Each of the 11 films that contain tin in the table has been treated with PBE in VASP, and the electron affinity and ionisation energy given there are the results of these calculations. Relaxation of the crystal structures had been carried out with PBEsol before the present calculations.

```
crystal,crystal structure,film,electron affinity (eV),ionisation energy (eV)
SnSiO4(010),Cmmm,6.4 Å,5.8,7.49
Sn3N4(0001),P6_3/m,8.6 Å,5.6,5.72
Sc2SnSe2O3(001),–,"10 Å, Se at the surface",5.4,5.40
CuAgSnSe3(010),Cm,6.2 Å,4.8,5.01
GeSnTeSe(11-20),R3m,6.3 Å,4.1,4.47
Ge2SnSe3(11-20),P3m1,6.0 Å,4.1,4.53
GeSn2C(11-20),R3m,7.8 Å,4.1,4.22
SnC(001),Pnnm,3.5 Å,4.0,4.16
Ge2SnTe3(010),Cm,8.5 Å,4.0,4.47
Ge3Sn2Te3Se2(010),Cm,4.2 Å,3.8,4.35
Si3Sn(11-20),R3m,"8.1 Å, H-capped",3.5,4.67
```

No crystal in the table exceeds SnSiO4(010) in ionisation energy (7.49 eV), and none falls below SnC(001) (4.16 eV). Broadly speaking, ionisation energy and electron affinity move together: the crystals whose ionisation energy is higher mostly show a larger electron affinity. The tendency is not without exceptions. Thus Si3Sn(11-20) has a higher ionisation energy than GeSn2C(11-20) (4.67 eV against 4.22 eV), yet its electron affinity is smaller: 3.5 eV compared with 4.1 eV.